Table of change in volume per atom and distance to the site's neighbours, point defects in crystals that contain carbon

Below are change in volume per atom and distance to the site's neighbours of 12 point defects in crystals that contain carbon. The values come from r2SCAN calculations run in GPAW.

```json
[
  {"crystal": "Si5C", "crystal structure": "P-6m2", "defect": "Sn-doped, cell of 36 atoms", "change in volume (%)": 1.81, "mean distance to neighbours (Å)": 2.472},
  {"crystal": "Y3InC", "crystal structure": "Pm-3m", "defect": "12.5% N", "change in volume (%)": -0.83, "mean distance to neighbours (Å)": 2.446},
  {"crystal": "NbC", "crystal structure": "rock salt", "defect": "25% Si", "change in volume (%)": 12.80, "mean distance to neighbours (Å)": 2.330},
  {"crystal": "HfC", "crystal structure": "rock salt", "defect": "25% Nb", "change in volume (%)": -2.99, "mean distance to neighbours (Å)": 2.301},
  {"crystal": "Zr3Ta3Al2C4", "crystal structure": "P-3m1", "defect": "25% N", "change in volume (%)": -1.35, "mean distance to neighbours (Å)": 2.270},
  {"crystal": "HfTaC2", "crystal structure": "R-3m", "defect": "14.3% W", "change in volume (%)": -0.60, "mean distance to neighbours (Å)": 2.232},
  {"crystal": "SnC", "crystal structure": "zinc blende", "defect": "25% N", "change in volume (%)": 1.13, "mean distance to neighbours (Å)": 2.200},
  {"crystal": "HfNbCN", "crystal structure": "P3m1", "defect": "25% W", "change in volume (%)": -1.20, "mean distance to neighbours (Å)": 2.196},
  {"crystal": "SiC", "crystal structure": "rock salt", "defect": "3.7% Al", "change in volume (%)": 0.19, "mean distance to neighbours (Å)": 2.082},
  {"crystal": "Si4GeC3", "crystal structure": "P-43m", "defect": "B-doped, cell of 32 atoms", "change in volume (%)": -3.76, "mean distance to neighbours (Å)": 1.920},
  {"crystal": "Si2PbC3", "crystal structure": "P6_3mc", "defect": "N-doped, cell of 36 atoms", "change in volume (%)": -0.07, "mean distance to neighbours (Å)": 1.724},
  {"crystal": "Na2PdC2", "crystal structure": "P-3m1", "defect": "B-doped, cell of 30 atoms", "change in volume (%)": 1.68, "mean distance to neighbours (Å)": 1.395}
]
```

Within these crystals, change in volume per atom says little about distance to the site's neighbours. Distance to the site's neighbours is largest for Sn-doped Si5C, at 2.472 Å, and smallest for B-doped Na2PdC2, at 1.395 Å.